### Calculation of lattice parameter a and density for crystals of space group P6/mmm that contain silicon

The table lists the lattice parameter a and density of 11 crystals of space group P6/mmm that contain silicon, as calculated with PBE in GPAW 26.7.0.

```
crystal	a (Å)	density (g/cm³)
Si2Sn	4.24	4.8
CoSi2	4.17	5.1
FeSi	4.85	5.3
TiFe6Si6	4.86	5.8
CaZrNi6Si4	5.10	6.0
TaFe6Si6	4.85	7.2
CaZrRh6Si4	5.48	7.4
LaLuRu6Si4	5.59	8.7
WSi2	4.34	9.4
CaZrIr6Si4	5.50	11.9
BaZrIr6Si4	5.59	12.3
```

Where the density is higher, the lattice parameter a is mostly larger too. One exception is given by WSi2, whose density (9.4 g/cm³) is higher than that of CaZrNi6Si4 (6.0 g/cm³) while its lattice parameter a (4.34 Å) is smaller than that of CaZrNi6Si4 (5.10 Å). A mean density of 9.4 g/cm³ is found for the 4 crystals that contain zirconium, compared with 6.6 g/cm³ for the rest.